## Films with (001) faces: ionisation energy, electron affinity and minimum direct gap

The table lists 11 films with (001) faces. For each one it gives the ionisation energy, electron affinity and minimum direct gap. All values were calculated with PBE+rVV10L in VASP 6.6.1. The structures used here come from an earlier relaxation with PBE, which is another method.

```
crystal        crystal structure                    film  ionisation energy (eV)  electron affinity (eV)  minimum direct gap (eV)
ZrSiO4(001)               I4_1/a                  10.6 Å                   7.395                    3.44                     4.08
LuTaO4(001)                 P2/c                   5.2 Å                   6.766                    3.54                     3.23
TiO2(001)                   Pnma                   9.1 Å                   6.590                    4.15                     2.64
TlBr(001)              rock salt                  13.5 Å                   5.453                    2.84                     2.61
HfSnO4(001)                 P2/c                  10.6 Å                   5.960                    3.84                     2.12
Ge(001)                 P4_32_12         8.9 Å, H-capped                   5.137                    3.84                     1.33
CaMgZnO3(001)                  –  9 Å, Ca at the surface                   2.970                    1.72                     1.25
Mg2ZnO3(001)                   –  9 Å, Mg at the surface                   4.439                    3.20                     1.24
MgTiN2(001)                 Pnma                  10.7 Å                   4.110                    2.89                     1.22
MgZnCdO3(001)                  –  9 Å, Cd at the surface                   4.524                    4.36                     0.21
LuN(001)               rock salt                  11.8 Å                   3.425                    3.23                     0.19
```

- Crystals with a higher ionisation energy tend to have a larger minimum direct gap as well.
- Take MgZnCdO3(001) and CaMgZnO3(001). The ionisation energy of MgZnCdO3(001) is higher (4.524 eV vs. 2.970 eV), but its minimum direct gap is smaller (0.21 eV vs. 1.25 eV). This goes against the trend.
- 4 crystals in the table contain magnesium. Their mean ionisation energy is 4.011 eV. For the others, the mean is 5.818 eV.
- The ionisation energy spans from 2.970 eV for CaMgZnO3(001) to 7.395 eV for ZrSiO4(001).